We calculated the maximum atomic spin moment and maximum gap near the Fermi level of 6 point defects in crystals that contain oxygen with r2SCAN, using the unnamed plane-wave code, and the results are listed below. We did not relax the structures with the same method. They had already been relaxed with r2SCAN+rVV10.

| crystal | crystal structure | defect | max. spin moment of an atom (μB) | max. gap near the Fermi level (eV) |
|---|---|---|---|---|
| CuSiO3 | Pmma | Fe-doped, cell of 30 atoms | 3.8 | 0.73 |
| HgO | P3_221 | Co-doped, cell of 24 atoms | 2.5 | 0.37 |
| NiIClO8 | R3 | N-doped, cell of 33 atoms | 1.7 | 1.21 |
| MoO3 | P2_1/m | Cd-doped, cell of 32 atoms | 1.6 | 0.95 |
| CrO3 | Ama2 | O vacancy (site 1 of 3), cell of 31 atoms | 0.9 | 1.10 |
| MgO | rock salt | Mg vacancy, cell of 53 atoms | 0.2 | 5.67 |

The maximum atomic spin moment ranges from 0.2 μB for the Mg vacancy in MgO up to 3.8 μB for Fe-doped CuSiO3. If you compare pairs of crystals, the one with the larger maximum atomic spin moment mostly has the smaller maximum gap near the Fermi level. The tendency does not hold for Fe-doped CuSiO3 and Co-doped HgO. The maximum atomic spin moment of Fe-doped CuSiO3 is 3.8 μB and that of Co-doped HgO is 2.5 μB, but the maximum gap near the Fermi level of Fe-doped CuSiO3 (0.73 eV) is larger than that of Co-doped HgO (0.37 eV).